**Crystals that contain gallium, densities of states near the Fermi level**

This entry lists 8 crystals that contain gallium together with their densities of states near the Fermi level, which I obtained from RPBE+D3 calculations in GPAW. The crystal structures were relaxed beforehand with PBE, not with the method used here. The mean atomic mass is determined by the formula and is not a computed result.

| crystal | DOS within 0.2 eV of the Fermi level (states/eV per atom) | mean atomic mass (u) |
|---|---|---|
| La2GaAgAu4 (R-3m) | 0.510 | 155.41 |
| Ga2SbP (R-3m) | 0.440 | 73.05 |
| GaSb (I-4m2) | 0.397 | 95.74 |
| GaInAsN (P3m1) | 0.294 | 68.37 |
| Ga2SbAsN2 (I-4m2) | 0.290 | 60.69 |
| GaInBi2 (R3m) | 0.128 | 150.63 |
| Ga2InAsN2 (I-4m2) | 0.116 | 59.53 |
| AlGa2AsN2 (I-4m2) | 0.066 | 44.89 |

In this set the density of states near the Fermi level is lowest for AlGa2AsN2 (0.066 states/eV per atom) and highest for La2GaAgAu4 (0.510 states/eV per atom). Crystals with a higher mean atomic mass mostly have a higher density of states near the Fermi level as well, though not without exceptions.

An exception I find is GaInBi2, whose mean atomic mass (150.63 u) is higher than that of Ga2SbP (73.05 u) while its density of states near the Fermi level (0.128 states/eV per atom) is lower than that of Ga2SbP (0.440 states/eV per atom). Mean density of states near the Fermi level: 0.192 states/eV per atom over the 4 crystals that contain arsenic, 0.369 states/eV per atom over the rest.